**Calculated work function and surface energy for films with (110) faces that contain selenium**

Listed below are 8 films with (110) faces that contain selenium with their work function and surface energy, all calculated in GPAW 26.7.0 with PBEsol.

| crystal | crystal structure | film | work function (eV) | surface energy (J/m²) |
|---|---|---|---|---|
| SnSe(110) | rock salt | 14.9 Å | 4.14 | 0.44 |
| CdSnSe2(110) | P4/mmm | 8.7 Å | 4.22 | 0.31 |
| TeSe(110) | P4/mmm | 17.2 Å | 4.65 | 0.24 |
| Cd2SeS(110) | P4/mmm | 8.3 Å | 5.12 | 0.35 |
| LuSe(110) | rock salt | 9.8 Å | 3.42 | 0.96 |
| Cu4SeO(110) | P-43m | 9.9 Å | 5.13 | 0.17 |
| GeSe2(110) | Pa-3 | 7.2 Å | 4.81 | 0.27 |
| PbSe(110) | rock salt | 6.5 Å | 4.44 | 0.60 |

Where the work function is larger, the surface energy is usually lower. Cd2SeS(110) has a larger work function than TeSe(110) (5.12 eV against 4.65 eV). Its surface energy, at 0.35 J/m², is nevertheless higher than the 0.24 J/m² of TeSe(110). The work function ranges from 3.42 eV for LuSe(110) to 5.13 eV for Cu4SeO(110).